## Results for films with (001) faces, work function and surface energy

Below, the work function and surface energy of 11 films with (001) faces are shown. These values were obtained from PBEsol calculations in GPAW.

```
crystal,crystal structure,film,work function (eV),surface energy (J/m²)
GeO2(001),I4_1/amd,4.6 Å,6.7,1.914
FeB(001),Cmcm,8.9 Å,5.1,3.438
NiH(001),rock salt,11.0 Å,4.9,1.561
ReTeS(001),F-43m,15.1 Å,4.8,0.648
RhGe(001),Pnma,6.5 Å,4.7,1.792
Co3Pd2(001),C2/m,8.2 Å,4.5,2.304
Si(001),I4_1/amd,22.4 Å,4.4,1.166
NbSi2(001),I4/mmm,16.4 Å,4.2,1.952
Ga(001),Cmce,13.4 Å,4.1,0.737
ZrNbP(001),Pnma,8.2 Å,4.1,2.306
NbH(001),I4/mmm,7.9 Å,3.8,2.691
```

Between surface energy and work function, no clear connection appears in this table.